## Maximum gap near the Fermi level and maximum atomic spin moment across point defects in crystals that contain sulfur

I ran PBE calculations in SIESTA for 9 point defects in crystals that contain sulfur. The table gives their maximum gap near the Fermi level and maximum atomic spin moment. Before these calculations, the structures were relaxed with PBEsol.

```
crystal,crystal structure,defect,max. gap near the Fermi level (eV),max. spin moment of an atom (μB)
HfSO,P2_13,"Hf vacancy, cell of 23 atoms",2.982,0.0
CaSO4,P6_222,"Ca vacancy, cell of 35 atoms",6.057,0.2
NbCu3S4,P-43m,"Cu-on-Nb antisite, cell of 32 atoms",1.191,0.3
BaCSNCl,P2_1/m,25% As,1.315,0.5
Ga2CdS4,I-4,"Sb-doped, cell of 35 atoms",1.191,0.5
Na2Cd3S4,P-43m,"Pt-doped, cell of 36 atoms",0.469,0.5
MgAg2SiS4,I-4,"Si-on-S antisite, cell of 32 atoms",0.635,0.9
MoS2,–,"Fe-doped, sheet, cell of 36 atoms",0.678,1.2
TiP2S6,Fdd2,"Ti interstitial, cell of 37 atoms",0.790,1.3
```

Crystals with a larger maximum atomic spin moment mostly have a smaller maximum gap near the Fermi level. It is a tendency, not a strict rule. The Ti interstitial in TiP2S6 is one case that doesn't fit. Its maximum atomic spin moment of 1.3 μB is larger than the 0.5 μB of Pt-doped Na2Cd3S4. Its maximum gap near the Fermi level of 0.790 eV is larger than the 0.469 eV of Pt-doped Na2Cd3S4. The Ti interstitial in TiP2S6 has the largest maximum atomic spin moment in the table, at 1.3 μB. The Hf vacancy in HfSO has the smallest, at 0.0 μB.